### Formation energy, volume per atom and maximum atomic spin moment across crystals of space group Cmmm

This brief covers 11 crystals of space group Cmmm. The formation energy, volume per atom and maximum atomic spin moment in the table come from my PBE+U calculations in VASP.

| crystal | formation energy (eV/atom) | volume per atom (Å³) | max. spin moment of an atom (μB) |
|---|---|---|---|
| Li5MnF8 | -3.053 | 10.49 | 3.81 |
| Sr5Ti4CrO15 | -3.358 | 12.17 | 2.37 |
| Ca2Fe2CuO5 | -2.068 | 12.70 | 3.69 |
| TlCo5F12 | -2.273 | 13.15 | 2.79 |
| Ba2La2Mn4O11 | -2.809 | 13.35 | 3.88 |
| KCr2F7 | -2.972 | 13.64 | 2.90 |
| RbV2F7 | -3.194 | 13.79 | 1.91 |
| Sr4MnRuO8 | -2.638 | 14.15 | 3.81 |
| Ba4TaCoO8 | -2.953 | 16.15 | 3.06 |
| Cs6VSiF14 | -3.246 | 20.97 | 0.98 |
| GdMg4Cu | -0.111 | 22.63 | 6.97 |

The largest maximum atomic spin moment in the table belongs to GdMg4Cu, at 6.97 μB, and the smallest to Cs6VSiF14, at 0.98 μB. The formation energy and the maximum atomic spin moment tend to rise together in this table.

TlCo5F12 and Li5MnF8 do not fit the tendency. With -2.273 eV/atom against -3.053 eV/atom, TlCo5F12 has the higher formation energy, while its maximum atomic spin moment of 2.79 μB is smaller than the 3.81 μB of Li5MnF8. Ca2Fe2CuO5 compared with Ba2La2Mn4O11 is a further case. Its formation energy is higher (-2.068 eV/atom vs. -2.809 eV/atom), and its maximum atomic spin moment is nevertheless smaller (3.69 μB vs. 3.88 μB). Mean maximum atomic spin moment: 2.48 μB for the 5 crystals that contain fluorine, 3.96 μB for all others.